### Band gaps of crystals that contain titanium

The table lists the band gaps of 9 crystals that contain titanium, as calculated with PBE0 in VASP 6.6.1. The crystal structures had been relaxed with r2SCAN before these calculations. The mean atomic mass is derived from the formula of each crystal rather than calculated.

| crystal | structure | band gap (eV) | mean atomic mass (u) |
|---|---|---|---|
| TiHg2Se4 | I-4 | 2.030 | 109 |
| Ti2Bi2O7 | Fd-3m | 4.611 | 57 |
| Lu4Ti3O12 | R-3 | 4.996 | 54 |
| Sr2HfTiO6 | Amm2 | 4.747 | 50 |
| BaSrZrTiO6 | Pmmm | 4.489 | 46 |
| Sr2TiSnO6 | I4/m | 5.341 | 44 |
| Sr2TiSnO6 | Pmm2 | 4.408 | 44 |
| TiZnO3 | R-3 | 5.511 | 32 |
| TiSi2GeO8 | P3m1 | 6.973 | 25 |

A tendency can be seen for the mean atomic mass to be lower in crystals whose band gap is larger. This does not hold for every pair. Lu4Ti3O12 has a larger band gap than Sr2TiSnO6 (Pmm2) (4.996 eV against 4.408 eV), but a higher mean atomic mass (54 u against 44 u). Of all crystals in the table, TiHg2Se4 has the smallest band gap (2.030 eV) and TiSi2GeO8 the largest (6.973 eV).